Crystals that contain iodine and their calculated minimum direct gap, density and volume per atom

We list 6 crystals that contain iodine in the table below. Each row shows the minimum direct gap, density and volume per atom of one crystal. These values were computed with SCAN in VASP.

| crystal | structure | minimum direct gap (eV) | density (g/cm³) | volume per atom (Å³) |
|---|---|---|---|---|
| CsGeI2Br | P4/mmm | 0.5 | 4.554 | 39.33 |
| LiI | NiAs type | 5.1 | 4.126 | 26.93 |
| LiI | CsCl type | 2.9 | 3.794 | 29.29 |
| AlAuAsI | R3m | 1.4 | 6.477 | 27.29 |
| BaCaAsI | Pmm2 | 1.2 | 3.307 | 47.60 |
| KCdI2Br | P4/mmm | 0.9 | 4.196 | 38.41 |

As a rule, a larger minimum direct gap goes with a smaller volume per atom in this table. LiI (CsCl type) and AlAuAsI go against this tendency. The minimum direct gap of LiI (CsCl type) is larger, at 2.9 eV against 1.4 eV. Yet its volume per atom is larger, at 29.29 Å³ against 27.29 Å³. The minimum direct gap ranges from 0.5 eV for CsGeI2Br to 5.1 eV for LiI (NiAs type).